Here are 8 crystals with the cubic perovskite structure. The columns show volume per atom, density and elastic constant C44. These are calculated values. The method is PBE, and the program is GPAW 26.7.0.

```
crystal  volume per atom (Å³)  density (g/cm³)  C44 (GPa)
MoPbO3                   13.0            8.991       34.9
CrPbO3                   11.7            8.732      100.4
BaSnO3                   14.6            6.934       92.6
SrNbO3                   13.3            5.688       63.9
RbHgBr3                  36.1            4.842        6.3
CsPbBr3                  43.3            4.445        4.3
CsPbCl3                  37.4            3.960        5.2
RbSnBr3                  40.6            3.627        4.2
```

CrPbO3 has the highest elastic constant C44 in the table, at 100.4 GPa. RbSnBr3 has the lowest, at 4.2 GPa. The elastic constant C44 tends to go against the volume per atom. Crystals whose volume per atom is larger mostly have an elastic constant C44 that is lower. BaSnO3 and MoPbO3 break this trend. BaSnO3 has the larger volume per atom of the two, 14.6 Å³ against 13.0 Å³. Yet its elastic constant C44 is higher: 92.6 GPa against 34.9 GPa. The mean elastic constant C44 is 73.0 GPa for the 4 crystals that contain oxygen. It is 5.0 GPa for the remaining ones.